The following table contains calculated values of formation energy, volume per atom and density for 12 crystals of space group R-3m. The calculations were carried out in UPET with PET-OMat-S.

```
crystal     formation energy (eV/atom)  volume per atom (Å³)  density (g/cm³)
Mg6SbAs3                       -0.4001                 25.25              3.2
Ti4C3N                         -1.1258                 10.05              5.0
TiIrSi4                        -0.3787                 15.90              6.1
Al4Ni2AgRu                     -0.4778                 13.49              6.7
Hf2Ti4C5                       -0.7035                 12.66              7.3
Ac4LiHgGe2                     -0.4187                 31.09              8.4
MnCo                            0.0627                 10.38              9.1
VPbN2                          -0.0722                 13.02              9.1
FeCo2Pd4                        0.0378                 13.81             10.3
Zn4CdCoAu2                     -0.0615                 15.69             10.9
ZrWN2                          -0.8551                 11.08             11.4
PdPt                           -0.0496                 15.38             16.3
```

The largest volume per atom in the table is found for Ac4LiHgGe2 (31.09 Å³), and the smallest volume per atom for Ti4C3N (10.05 Å³). In this table, formation energy and volume per atom are not related in any clear way.